For 9 crystals of space group P-43m that contain phosphorus, the band gap, volume per atom and formation energy were computed with SCAN in VASP 6.6.1. The table shows them.

```
crystal  band gap (eV)  volume per atom (Å³)  formation energy (eV/atom)
B4PN3            2.158                  7.30                      -0.669
B4P3N            0.749                 10.07                      -0.365
Si3P4            0.652                 18.59                      -0.140
Ga3InP4          1.532                 21.42                      -0.405
Al4As3P          1.649                 22.19                      -0.634
GaIn3P4          1.133                 24.21                      -0.345
In4As3P          0.179                 27.48                      -0.323
In4SbP3          0.309                 27.63                      -0.248
In4Sb3P          0.000                 32.25                      -0.181
```

On the whole, the volume per atom is smaller where the band gap is larger. Compare Al4As3P with B4P3N: band gap 1.649 eV against 0.749 eV, volume per atom 22.19 Å³ against 10.07 Å³. The band gap of Al4As3P is larger, and still its volume per atom is larger. Split the table by whether the crystals contain indium: the 5 that do average 26.60 Å³ in volume per atom, the others 14.54 Å³. The volume per atom is largest for In4Sb3P (32.25 Å³) and smallest for B4PN3 (7.30 Å³).